Calculated change in volume per atom and distance to the site's neighbours of 9 point defects in crystals that contain zirconium (PBE, VASP).

```
crystal    crystal structure                      defect  change in volume (%)  mean distance to neighbours (Å)
Zr2SnC              P6_3/mmc                    6.25% Sc                  0.07                           2.3226
ZrV2             cubic Laves                    12.5% Ti                 -1.11                           3.0177
ZrHfAs2                P-6m2   P-doped, cell of 32 atoms                 -0.52                           2.7351
Zr2Hf2CN3               R-3m                     16.7% O                  0.26                           2.3703
ZrWN2                    P-6                    11.1% Bi                  1.20                           2.3302
ZrHfTi2O8                 Pm   P-doped, cell of 24 atoms                 -5.34                           2.5315
Zr2AlN              P6_3/mmc                    12.5% Ge                 -0.55                           3.1001
ZrGa3                 I4/mmm                    6.67% Al                 -0.14                           2.9272
Zr3HfO8                I-42m  Nb-doped, cell of 24 atoms                  0.18                           2.0063
```

As the change in volume per atom rises, the distance to the site's neighbours mostly falls. The trend does not hold for Zr2Hf2CN3 with 16.7% O and Zr2SnC with 6.25% Sc. Zr2Hf2CN3 with 16.7% O has the larger change in volume per atom, 0.26 % against 0.07 %, but its distance to the site's neighbours is larger, 2.3703 Å against 2.3226 Å.